We calculated the density and volume per atom of 12 crystals that contain potassium with PBE, running the calculations in VASP 6.6.1. The table gathers the results. Note the difference in origin: the mean atomic mass follows from the formula, not from the calculations.

| crystal | mean atomic mass (u) | density (g/cm³) | volume per atom (Å³) |
|---|---|---|---|
| K3ScSi (Pm-3m) | 38 | 0.979 | 64.56 |
| K3TeH (P6mm) | 49 | 1.479 | 55.22 |
| K3OsAs (P4mm) | 76 | 2.458 | 51.68 |
| K4TeBr2 (P-1) | 63 | 2.311 | 45.56 |
| K2Ni (antifluorite) | 46 | 1.893 | 40.02 |
| K4PbS3 (P4/mmm) | 57 | 2.660 | 35.88 |
| KAl (CsCl type) | 33 | 1.554 | 35.31 |
| KCd2 (I4/mmm) | 88 | 4.336 | 33.69 |
| KBr (CsCl type) | 60 | 2.989 | 33.06 |
| K2HBr (P-6m2) | 40 | 2.116 | 31.22 |
| KAl2As2 (P-6m2) | 49 | 2.959 | 27.26 |
| KTiNi4 (P4/mmm) | 54 | 4.988 | 17.85 |

A crystal with a higher density will, more often than not, have a smaller volume per atom. K3OsAs and KAl run against this tendency. K3OsAs has the higher density of the two (2.458 g/cm³ and 1.554 g/cm³), while its volume per atom is larger (51.68 Å³ and 35.31 Å³). The atoms of K3OsAs are heavier on average than those of KAl, at 76 u against 33 u. That is why K3OsAs is denser, even though it has the larger volume per atom. Of all the crystals listed, KTiNi4 has the highest density and K3ScSi the lowest density, with 4.988 g/cm³ and 0.979 g/cm³.